**Worked example: volume per atom and formation energy of crystals that contain tungsten**

We start from a table of 12 crystals that contain tungsten. The columns give the volume per atom and formation energy, which were obtained from SevenNet-0 calculations run in SevenNet.

```
crystal,structure,volume per atom (Å³),formation energy (eV/atom)
Zr2VW3,Cmmm,17.6,-0.008
NbW3,Cmmm,16.8,-0.076
AgW3,Fm-3m,16.5,0.501
TaW7,C2/m,16.4,-0.125
WMo5,C2/m,16.0,-0.014
W2Si3Ge,Cmmm,14.2,-0.292
V2W2Si5Ge3,Pm,13.9,-0.288
VWSi4,C2/m,13.3,-0.435
ZrTiW2C4,C2/m,11.0,-0.508
TaWN2,Imm2,10.9,-0.553
NbW2CN2,P3m1,10.8,-0.261
Ti4WN5,Immm,9.7,-1.446
```

Comparing the columns, crystals with a higher formation energy mostly have a larger volume per atom as well. Compare NbW2CN2 and VWSi4. NbW2CN2 has the higher formation energy, −0.261 eV/atom against −0.435 eV/atom. But its volume per atom, 10.8 Å³, is smaller than the 13.3 Å³ of VWSi4.